Calculations with r2SCAN in VASP gave the density of states near the Fermi level and mean nearest-neighbour distance shown below for 9 crystals of three elements. The mean atomic mass is given for reference. It comes from the formula, not from the calculations.

```
crystal   structure  DOS within 0.2 eV of the Fermi level (states/eV per atom)  mean atomic mass (u)  mean nearest-neighbour distance (Å)
PdPtSn8        C222                                                        0.3                125.12                                2.798
NbCo2Ir     Heusler                                                        1.1                100.75                                2.608
NbMoAs4          Cm                                                        0.5                 81.42                                2.588
Al6CuIr       P-6m2                                                        0.3                 52.21                                2.488
Zn3SiSe        P3m1                                                        0.2                 60.64                                2.443
Ni2CuSi     Heusler                                                        0.5                 52.25                                2.408
Ta2Nb3C5       R-3m                                                        0.4                 70.07                                2.230
HfTiN        Pmn2_1                                                        0.4                 80.12                                2.137
ZnCuH2       P4/mmm                                                        0.2                 32.74                                1.916
```

The mean atomic mass and the mean nearest-neighbour distance tend to rise together. Where the mean atomic mass is higher, the mean nearest-neighbour distance is mostly larger. Compare HfTiN and Al6CuIr. The mean atomic mass is 80.12 u for HfTiN and 52.21 u for Al6CuIr, and the mean nearest-neighbour distance is 2.137 Å for HfTiN and 2.488 Å for Al6CuIr. The crystal with the higher mean atomic mass thus has the smaller mean nearest-neighbour distance, against the tendency.